# Minimum direct gaps of crystals that contain hydrogen

The minimum direct gaps of 13 crystals that contain hydrogen were calculated with VASP at the HSE06 level and are collected in the table. The geometries used here come from an earlier relaxation with r2SCAN. Note on the columns: the mean atomic mass is taken from the formula, not calculated.

\begin{tabular}{lrrr}
\hline
crystal & structure & mean atomic mass (u) & minimum direct gap (eV) \\
\hline
PbHBrO & Pnma & 76.0 & 4.178 \\
SrSbH & R3m & 70.1 & 2.153 \\
SrAlSnH & P3m1 & 58.6 & 1.673 \\
SrPH & R3m & 39.9 & 2.557 \\
Y2H2C & I-4m2 & 38.4 & 2.003 \\
TaNbH2O6 & R-3 & 37.2 & 3.960 \\
KMgBiH6 & P3m1 & 30.9 & 3.906 \\
KLaMgH6 & P3m1 & 23.2 & 3.835 \\
KMgScH6 & P-6m2 & 12.7 & 2.250 \\
Mg2FeH6 & Fm-3m & 12.3 & 4.244 \\
MgH2 & Pa-3 & 8.8 & 4.339 \\
MgH2 & rutile & 8.8 & 5.783 \\
MgH2 & Pbcn & 8.8 & 4.893 \\
\hline
\end{tabular}

On the whole, the minimum direct gap is smaller where the mean atomic mass is higher. The tendency does not hold for PbHBrO against KMgScH6: the mean atomic mass is higher for PbHBrO (76.0 u against 12.7 u), whereas its minimum direct gap is larger (4.178 eV against 2.250 eV). The minimum direct gap ranges from 1.673 eV for SrAlSnH to 5.783 eV for MgH2 (rutile). The mean minimum direct gap is 2.128 eV for the 3 crystals that contain strontium and 3.939 eV for the others.